Results for crystals of space group R3m: volume per atom, band gap and density

For 6 crystals of space group R3m, the volume per atom, band gap and density were calculated with MS-B86bl, using VASP 6.6.1. The values are collected below. Unlike the other columns, the mean atomic mass comes from the formula, not from the calculations.

```
crystal,volume per atom (Å³),band gap (eV),mean atomic mass (u),density (g/cm³)
CdS,26.0,1.469,72.23,4.61
Co2Ni2RuSi10,13.2,0.000,41.14,5.18
CdSe,29.5,0.873,95.69,5.38
BaTiO3,13.2,2.551,46.64,5.86
SnPbSe2,29.8,0.653,120.96,6.75
SnPbTe2,34.5,0.327,145.28,6.99
```

- No crystal here has a density above that of SnPbTe2, which is 6.99 g/cm³, and none has one below that of CdS, which is 4.61 g/cm³.
- On the whole, the mean atomic mass rises with the density: where the density is higher, the mean atomic mass tends to be higher too.
- Co2Ni2RuSi10 and CdS go the other way. Although the density of Co2Ni2RuSi10 is higher (5.18 g/cm³ versus 4.61 g/cm³), its mean atomic mass of 41.14 u is lower than the 72.23 u found for CdS.
- Although CdS has heavier atoms than Co2Ni2RuSi10, it is the less dense crystal. Each atom in CdS occupies 26.0 Å³, while in Co2Ni2RuSi10 it occupies 13.2 Å³. With density equal to mean atomic mass divided by volume per atom, that accounts for the result.